### Calculated volume per atom, Debye temperature, Poisson's ratio and bulk modulus for crystals that contain cobalt

The table below gives the volume per atom, Debye temperature, Poisson's ratio and bulk modulus for 10 crystals that contain cobalt. All numbers come from MACE-MPA-0 calculations run in MACE.

| crystal | structure | volume per atom (Å³) | elastic Debye temperature (K) | Poisson's ratio | bulk modulus (GPa) |
|---|---|---|---|---|---|
| ZnCoCu4Pb2Se8 | Amm2 | 24.267 | 161 | 0.388 | 47.9 |
| NbCoCuAg | Pmmm | 14.684 | 281 | 0.382 | 148.9 |
| TiAlCoAg | P4mm | 14.621 | 380 | 0.312 | 123.7 |
| Al7CoCu4Ir4 | Cmm2 | 13.471 | 372 | 0.330 | 180.2 |
| NbCo2Cu | P3m1 | 13.326 | 314 | 0.363 | 140.6 |
| Co2RhIr | R-3m | 12.978 | 455 | 0.267 | 248.9 |
| Co2Cu3Ag | Pm | 12.689 | 334 | 0.336 | 134.7 |
| Nb3AlCo8 | C2/m | 12.445 | 444 | 0.335 | 220.4 |
| Al2CoNi3 | P4mm | 11.603 | 433 | 0.332 | 156.6 |
| MnCoNi6 | P4/mmm | 11.224 | 505 | 0.280 | 194.5 |

The volume per atom and the Debye temperature seem to move in opposite directions. There may be exceptions to this. The trend does not hold for TiAlCoAg and NbCo2Cu. TiAlCoAg has a volume per atom of 14.621 Å³, while NbCo2Cu has 13.326 Å³. However, TiAlCoAg has a Debye temperature of 380 K, which is higher than the 314 K of NbCo2Cu. Of all crystals in the table, ZnCoCu4Pb2Se8 has the largest volume per atom, at 24.267 Å³. MnCoNi6 has the smallest volume per atom, at 11.224 Å³.